Calculated maximum atomic spin moment, distance to the site's neighbours and maximum gap near the Fermi level of point defects in crystals that contain silicon

Here we give the maximum atomic spin moment, distance to the site's neighbours and maximum gap near the Fermi level of 11 point defects in crystals that contain silicon. The values come from PBE calculations in VASP.

```
crystal   crystal structure                                                                defect  max. spin moment of an atom (μB)  mean distance to neighbours (Å)  max. gap near the Fermi level (eV)
SiSnC2               P6_3mc                                                                25% Bi                               0.4                            2.526                               0.282
HfSiC2                 P3m1                                             P-doped, cell of 32 atoms                               0.1                            2.170                               0.503
SnSiO4                 Cmmm                        6.25% N, +3% biaxial strain in the (010) plane                               0.6                            2.079                               0.994
Si3Ge3N8                 C2                                            Sb-doped, cell of 28 atoms                               0.2                            2.105                               1.131
TiSi2O6                C222                                            Bi-doped, cell of 36 atoms                               0.2                            2.127                               2.905
Si2N2O               Cmc2_1                                            Bi-doped, cell of 30 atoms                               0.2                            2.168                               3.004
ZrSiO4             I4_1/amd                                             N-doped, cell of 36 atoms                               0.5                            1.719                               3.177
MgSiN2               Pna2_1                                                                 25% B                               0.2                            1.606                               3.733
SiGeO4                  I-4  Al-doped, +2.25% biaxial strain in the (001) plane, cell of 24 atoms                               0.2                            1.751                               4.345
Li2Si2O5               Ccc2                                             B-doped, cell of 36 atoms                               0.5                            1.482                               4.896
SiO2                 P3_121                                            Ga-doped, cell of 27 atoms                               0.2                            1.828                               5.108
```

SiSnC2 with 25% Bi has the largest distance to the site's neighbours in the table, 2.526 Å. B-doped Li2Si2O5 has the smallest, 1.482 Å. In most cases, a crystal with a larger maximum gap near the Fermi level has a smaller distance to the site's neighbours. This is a tendency, not a law. Among the departures from this tendency is Bi-doped Si2N2O. Its maximum gap near the Fermi level of 3.004 eV exceeds the 0.994 eV of SnSiO4 with 6.25% N, whereas its distance to the site's neighbours (2.168 Å) is larger than the 2.079 Å found for SnSiO4 with 6.25% N.